A table of mean nearest-neighbour distance, minimum direct gap and density for crystals of space group I-4

We calculated the mean nearest-neighbour distance, minimum direct gap and density of 8 crystals of space group I-4 with TPSS, using VASP 6.6.1. The table shows the results. The mean atomic mass is taken from the formula, so it is not an output of the calculations.

| crystal | mean atomic mass (u) | mean nearest-neighbour distance (Å) | minimum direct gap (eV) | density (g/cm³) |
|---|---|---|---|---|
| BiAsO4 | 58 | 1.81 | 3.4 | 3.8 |
| Al5BiP4 | 47 | 2.41 | 1.5 | 3.4 |
| Al5SbP4 | 38 | 2.41 | 1.7 | 2.8 |
| ScPS4 | 34 | 2.13 | 1.7 | 2.3 |
| Al5AsP4 | 33 | 2.39 | 2.0 | 2.6 |
| AlPS4 | 31 | 2.10 | 2.8 | 2.2 |
| ZnSO4 | 27 | 1.57 | 5.3 | 2.8 |
| BeSO4 | 18 | 1.51 | 7.4 | 2.3 |

- As a tendency, the mean atomic mass increases with the density, so crystals with a higher density mostly show a higher mean atomic mass.
- Compared with ScPS4, ZnSO4 has a higher density (2.8 g/cm³ against 2.3 g/cm³) but a lower mean atomic mass (27 u against 34 u), which runs against the trend.
- The lower density of ScPS4 compared with ZnSO4 comes from the space its atoms occupy. Each atom takes up 24.20 Å³ on average, against 16.09 Å³, which more than makes up for the higher atomic mass.
- BiAsO4 has the highest density in the table, 3.8 g/cm³, and AlPS4 has the lowest, 2.2 g/cm³.
- Grouping the crystals shows that the 4 which contain sulfur reach a mean density of 2.4 g/cm³, against 3.1 g/cm³ for the others.
- The series Al5AsP4 2.6 g/cm³, Al5SbP4 2.8 g/cm³, Al5BiP4 3.4 g/cm³ differs in only one element, taken further down the same group each time, and the density increases throughout.